Using SIESTA with revPBE, we calculated the effective hole mass, density and effective electron mass for 9 crystals that contain zinc. The table shows what came out.

```json
[
  {"crystal": "MgZnSi2O6", "structure": "Cm", "hole mass (mₑ)": 3.4, "density (g/cm³)": 4.014, "electron mass (mₑ)": 0.334},
  {"crystal": "Mg2ZnCdSe4", "structure": "Pm", "hole mass (mₑ)": 0.4, "density (g/cm³)": 4.085, "electron mass (mₑ)": 0.155},
  {"crystal": "ZnSiN2", "structure": "P3m1", "hole mass (mₑ)": 0.6, "density (g/cm³)": 4.598, "electron mass (mₑ)": 0.214},
  {"crystal": "ZnPbS2", "structure": "P3m1", "hole mass (mₑ)": 0.7, "density (g/cm³)": 4.900, "electron mass (mₑ)": 0.464},
  {"crystal": "ZnBeCd2Se4", "structure": "Pm", "hole mass (mₑ)": 0.3, "density (g/cm³)": 4.939, "electron mass (mₑ)": 0.114},
  {"crystal": "YZn2InSi2N6", "structure": "P1", "hole mass (mₑ)": 1.4, "density (g/cm³)": 5.186, "electron mass (mₑ)": 0.256},
  {"crystal": "Zn3Cd2Te3Se2", "structure": "Cm", "hole mass (mₑ)": 0.2, "density (g/cm³)": 5.288, "electron mass (mₑ)": 0.078},
  {"crystal": "ZnInSiN3", "structure": "Cc", "hole mass (mₑ)": 0.8, "density (g/cm³)": 5.572, "electron mass (mₑ)": 0.214},
  {"crystal": "ZnRh2O4", "structure": "spinel", "hole mass (mₑ)": 2.3, "density (g/cm³)": 6.800, "electron mass (mₑ)": 0.522}
]
```

We see no clear link between the effective electron mass and the density among these crystals.